### Calculated layer spacing, interlayer binding energy, band gap and mean nearest-neighbour distance of sheets that contain sulfur

The 8 sheets that contain sulfur in the table are listed with their layer spacing, interlayer binding energy, band gap and mean nearest-neighbour distance. These were obtained from calculations with PBE+D3(BJ) in GPAW.

```
crystal                            form  layer spacing (Å)  binding energy of the two layers (J/m²)  band gap (eV)  mean nearest-neighbour distance (Å)
SnSeS            turned 180°, S over Se               6.77                                   0.1918            0.6                                2.636
In2SeS              parallel, S over Se               8.95                                   0.1844            1.3                                2.593
ZrS2     turned 180°, S over a deeper S               5.82                                   0.3627            1.0                                2.557
MoTeS              parallel, Te over Mo               6.48                                   0.5507            0.0                                2.516
NbSeS            turned 180°, Se over S               6.57                                   0.3906            0.0                                2.508
NbS2              turned 180°, S over S               6.38                                   0.3799            0.0                                2.467
TiSeS           turned 180°, Se over Se               5.89                                   0.4776            0.0                                2.453
PtS2              turned 180°, S over S               6.02                                   0.2607            1.3                                2.392
```

Highest value of interlayer binding energy: MoTeS, 0.5507 J/m². Lowest value: In2SeS, 0.1844 J/m². The band gap tends to fall as the interlayer binding energy rises. Compare ZrS2 with SnSeS: the interlayer binding energy is 0.3627 J/m² and 0.1918 J/m², so ZrS2 has the higher interlayer binding energy. The band gap of ZrS2 (1.0 eV) is nevertheless larger than that of SnSeS (0.6 eV).